Crystals of four elements, calculated formation energy, effective hole mass, effective electron mass and volume per atom

For 15 crystals of four elements, formation energy, effective hole mass, effective electron mass and volume per atom were calculated with PBEsol using VASP. The results are listed below.

```
crystal              formation energy (eV/atom)  hole mass (mₑ)  electron mass (mₑ)  volume per atom (Å³)
Cs4ZnAsP (R3m)                          −0.4124           1.055                 0.3                 42.44
NbCu3SeS3 (R3m)                         −0.5968           0.678                 1.2                 20.40
MgZnCd2S4 (Amm2)                        −0.8199           0.506                 0.2                 23.91
Na2TeH2O (Pm)                           −0.8522           1.058                 0.4                 17.67
Rb2Tl2BrCl5 (I4mm)                      −1.2844           0.556                 0.3                 34.76
NaSr2AsI2 (P-6m2)                       −1.3920           1.014                 0.2                 34.72
Rb2TlBiCl6 (Fm-3m)                      −1.3988           0.174                 0.3                 35.77
Cs2Pb2Br3Cl3 (Pmm2)                     −1.4704           0.171                 0.3                 38.06
Zn2MoSiO7 (Cm)                          −2.0248           1.998                 4.3                 12.05
ZrGa2PbO6 (R32)                         −2.0442           1.431                 0.7                 11.26
KYSn2O6 (P4/mmm)                        −2.1465           1.528                 0.2                 13.04
TaNbIn2O8 (P2)                          −2.3985           1.978                 1.1                 12.08
Sr2ZrSnO6 (P4/m)                        −2.8792           1.125                 0.4                 13.55
TaNbAl2O8 (Imm2)                        −2.9439           1.783                 1.4                 10.31
YSc3Al2O9 (P3m1)                        −3.1912           2.136                 1.2                 10.61
```

Values of volume per atom range from 10.31 Å³ for TaNbAl2O8 to 42.44 Å³ for Cs4ZnAsP. Effective hole mass generally runs against volume per atom: crystals whose volume per atom is larger mostly have a smaller effective hole mass. Cs4ZnAsP and MgZnCd2S4 do not fit this pattern. Volume per atom is larger for Cs4ZnAsP (42.44 Å³ against 23.91 Å³), while its effective hole mass is larger (1.055 mₑ against 0.506 mₑ). Zn2MoSiO7 and TaNbAl2O8 also break the tendency. Zn2MoSiO7 has the larger volume per atom of the two, 12.05 Å³ against 10.31 Å³, but its effective hole mass of 1.998 mₑ is larger than the 1.783 mₑ of TaNbAl2O8. Of the crystals, 8 contain oxygen. Their volume per atom averages 12.57 Å³, against 32.87 Å³ for the remainder.

These calculations do not show whether all of these crystals can be made. Some exist only on paper.